# Calculated degree of spin polarisation near the Fermi level and maximum atomic spin moment of crystals that contain aluminium

For 13 crystals that contain aluminium, the degree of spin polarisation near the Fermi level and maximum atomic spin moment were calculated with PBEsol in GPAW and are given in the table.

| crystal | structure | degree of spin polarisation (%) | max. spin moment of an atom (μB) |
|---|---|---|---|
| MnAl2Pt4Ir | R-3m | 8.79 | 3.474 |
| Al2Ni2Cu3Ag3 | Pm | 14.69 | 0.212 |
| Cr2AlAs | P2_1 | 16.27 | 1.116 |
| Al2CoPt | P2_1 | 18.01 | 0.530 |
| MnAl2Ni3 | P4/mmm | 20.11 | 3.311 |
| Al3FeCo2Ni2 | I4mm | 20.64 | 2.736 |
| AlFe2Cu | Pmmm | 29.43 | 2.151 |
| MnAlCd2 | Heusler | 47.59 | 3.368 |
| AlCo2 | cubic Laves | 56.28 | 1.258 |
| AlFeCu3Pd3 | P-4m2 | 60.37 | 3.024 |
| AlCo2Rh | Immm | 64.13 | 1.618 |
| CeAlGe | I4_1md | 76.47 | 0.690 |
| La2AlRuO6 | R-3 | 86.00 | 0.700 |

Of all entries, La2AlRuO6 has the highest degree of spin polarisation near the Fermi level, at 86.00 %, and MnAl2Pt4Ir the lowest, at 8.79 %. Degree of spin polarisation near the Fermi level does not follow maximum atomic spin moment in any clear way across these crystals. Mean degree of spin polarisation near the Fermi level: 18.48 % for the 3 crystals that contain nickel, 46.33 % for the rest.